Below are maximum lasting d-shell moment and maximum instantaneous d-shell moment for 7 crystals with the fluorite structure. These are calculated values, obtained with PBEsol+DMFT in w2dynamics 1.1.5 on the bands of Quantum ESPRESSO 7.5. All structures had first been relaxed using r2SCAN. The calculations assume a paramagnet at 600 K. The mean atomic mass is not a calculated result. It follows from the formula.

```
crystal  mean atomic mass (u)  max. lasting moment of a d shell (μB)  max. instantaneous moment of a d shell (μB)
FeSi2                    37.3                                   0.29                                        1.602
NbO2                     41.6                                   0.90                                        1.481
NiGe2                    68.0                                   0.03                                        0.985
CoGe2                    68.1                                   0.07                                        1.332
RhSn2                   113.4                                   0.00                                        1.108
PdSn2                   114.6                                   0.01                                        0.710
AuPd2                   136.6                                   0.11                                        0.692
```

For FeSi2 the maximum instantaneous d-shell moment is 1.602 μB, the largest value here. For AuPd2 it is 0.692 μB, the smallest value. Where the maximum instantaneous d-shell moment is larger, the mean atomic mass is mostly lower. Compare CoGe2 with NiGe2. The maximum instantaneous d-shell moment is 1.332 μB for CoGe2 and 0.985 μB for NiGe2. The mean atomic mass is 68.1 u for CoGe2 and 68.0 u for NiGe2, so CoGe2 has the higher mean atomic mass despite its larger maximum instantaneous d-shell moment.